**Table of density and volume per atom for a set of elemental crystals**

Using the unnamed code with RPBE, we computed the density and volume per atom for a set of 11 elemental crystals, listed in the table that follows.

```
crystal        density (g/cm³)  volume per atom (Å³)
Os (hcp)                  21.9                 14.43
W (fcc)                   18.4                 16.63
Ru (P6_3/mmc)             12.0                 14.04
Mo (Pm-3n)                 9.8                 16.25
Co (P-3m1)                 8.7                 11.19
Lu (Pm-3m)                 8.3                 34.93
Mn (Pm-3m)                 7.4                 12.31
Cr (fcc)                   7.1                 12.16
Cr (Pm-3m)                 6.6                 13.10
Te (diamond)               4.4                 48.15
P (Pm-3n)                  3.4                 14.94
```

Te stands out with the largest volume per atom in the table (48.15 Å³), and Co has the smallest volume per atom (11.19 Å³). The density does not follow the volume per atom in any obvious way here. To get the density, divide the mean atomic mass by the volume per atom. If the mass is in u and the volume in Å³, a factor of 1.6605 converts the result to g/cm³.